**Density of states near the Fermi level, maximum shift of a host atom and defect formation energy: results for point defects in crystals that contain carbon**

This table covers 12 point defects in crystals that contain carbon. Listed are density of states near the Fermi level, maximum shift of a host atom and defect formation energy, calculated at the PBE level with VASP 6.6.1.

```
crystal,crystal structure,defect,DOS within 0.4 eV of the Fermi level (states/eV per atom),max. shift of a host atom (Å),defect formation energy (eV)
ZrHfC2,R-3m,"Hf-on-Zr antisite, cell of 28 atoms",0.15,0.013,-0.2
Si2GeSnC2,P3m1,"Sn vacancy, cell of 23 atoms",0.25,0.513,3.6
TaWSi2C4,P3m1,"Cu interstitial, cell of 33 atoms",0.33,0.284,2.1
Nb2AlC,P6_3/mmc,"Nb-on-Al antisite, cell of 32 atoms",0.43,0.061,1.3
TaNbC2,R-3m,"O interstitial, cell of 29 atoms",0.32,0.330,1.9
Hf4CN3,Pm-3m,"N-on-C antisite, cell of 32 atoms",0.29,0.025,-1.2
TiNb2CN2,I4mm,"N interstitial, cell of 31 atoms",0.40,0.443,3.6
NbC,I4/mmm,"C interstitial, +1.6% biaxial strain in the (001) plane, cell of 33 atoms",0.36,0.374,5.5
Zr4MoC5,R-3m,"C vacancy (site 3 of 3), cell of 29 atoms",0.24,0.302,-0.7
AlMo4P2C,P-3m1,"Mo vacancy (next to 3 P), cell of 31 atoms",0.68,0.188,1.2
Zr4C3N,R-3m,"C vacancy (site 2 of 2), cell of 31 atoms",0.24,0.074,1.5
TaSi3C4,P3m1,"C interstitial, cell of 33 atoms",0.19,0.361,1.9
```

In most pairs of crystals, the one with the higher defect formation energy also has the larger maximum shift of a host atom. An exception: the Nb-on-Al antisite in Nb2AlC has a defect formation energy of 1.3 eV against -0.7 eV for the C vacancy in Zr4MoC5, so the higher value, but a maximum shift of a host atom of 0.061 Å against 0.302 Å, which is smaller. Mean maximum shift of a host atom is 0.386 Å for the 3 crystals that contain silicon and 0.201 Å for the rest. The Sn vacancy in Si2GeSnC2 has the largest maximum shift of a host atom, 0.513 Å, and the Hf-on-Zr antisite in ZrHfC2 the smallest, 0.013 Å. The defects are neutral. Their energies are for atoms exchanged with the pure elements.